The table lists the mean nearest-neighbour distance, density and maximum zone-centre phonon frequency without LO shift of 13 crystals of two elements, calculated with rev-vdW-DF2 in Quantum ESPRESSO 7.5. Values of the mean atomic mass were obtained from the formula, not from the calculations.

| crystal | mean atomic mass (u) | mean nearest-neighbour distance (Å) | density (g/cm³) | max. phonon at Γ, no LO shift (cm⁻¹) |
|---|---|---|---|---|
| PbI2 (P6_3mc) | 154 | 3.25 | 5.960 | 123.38 |
| PbI2 (CdI2 type) | 154 | 3.25 | 5.974 | 110.85 |
| SnSe (Pnma) | 99 | 2.78 | 5.981 | 177.92 |
| PbO (Pmn2_1) | 112 | 2.25 | 9.755 | 405.85 |
| ZrO2 (fluorite) | 41 | 2.21 | 6.180 | 562.22 |
| YIn3 (Cu3Au type) | 108 | 3.25 | 7.417 | 163.02 |
| BeI2 (Ibam) | 88 | 2.43 | 4.269 | 489.87 |
| GaN (zinc blende) | 42 | 1.96 | 5.991 | 526.39 |
| MoTe2 (R3m) | 117 | 2.74 | 7.550 | 279.30 |
| GaP (P6_3/mmc) | 50 | 2.26 | 3.439 | 438.98 |
| LiI (I4/mmm) | 67 | 2.83 | 3.503 | 249.22 |
| HgSe (zinc blende) | 140 | 2.69 | 7.717 | 115.30 |
| HgF (I4/mmm) | 110 | 2.16 | 9.657 | 333.54 |

In general, the maximum zone-centre phonon frequency without LO shift is lower where the mean nearest-neighbour distance is larger. One deviation concerns BeI2 and HgF: with 2.43 Å against 2.16 Å, BeI2 has the larger mean nearest-neighbour distance, yet its maximum zone-centre phonon frequency without LO shift, 489.87 cm⁻¹, is higher than the 333.54 cm⁻¹ of HgF.

A further exception is LiI: its mean nearest-neighbour distance of 2.83 Å is larger than that of HgSe (2.69 Å), yet its maximum zone-centre phonon frequency without LO shift of 249.22 cm⁻¹ is higher than that of HgSe (115.30 cm⁻¹). The maximum zone-centre phonon frequency without LO shift ranges from 110.85 cm⁻¹ for PbI2 (CdI2 type) to 562.22 cm⁻¹ for ZrO2.